**Results for films that contain sodium: ionisation energy and minimum direct gap**

For 9 films that contain sodium, ionisation energy and minimum direct gap were calculated with PBEsol+D3(BJ) using SIESTA. The results are given below. The crystal structures were relaxed with PBEsol beforehand.

```
crystal         crystal structure                     film  ionisation energy (eV)  minimum direct gap (eV)
Na2HF(110)                 P4/mmm                    9.4 Å                   4.227                      3.9
Rb2Na3I5(110)                   –  11 Å, Rb at the surface                   4.168                      3.7
NaI(110)                        –  11 Å, Na at the surface                   5.382                      3.4
Na3Li2I5(110)                   –  11 Å, Li at the surface                   5.822                      3.2
NaAlO2(11-20)                R-3m                    8.6 Å                   4.910                      3.2
Na3Ag2I5(110)                   –  11 Å, Ag at the surface                   6.176                      1.9
NaInTe2(101)               I4/mcm                    5.4 Å                   4.118                      1.6
NaAgO2(100)                  C2/m                    8.4 Å                   5.382                      0.9
Na3AlGeSe(010)               Ima2                   13.8 Å                   2.168                      0.8
```

Within this set, ionisation energy does not follow minimum direct gap in any clear way. The ionisation energy ranges from 2.168 eV for Na3AlGeSe(010) to 6.176 eV for Na3Ag2I5(110). The mean ionisation energy is 5.387 eV among the 4 crystals that contain iodine and 4.161 eV among the rest.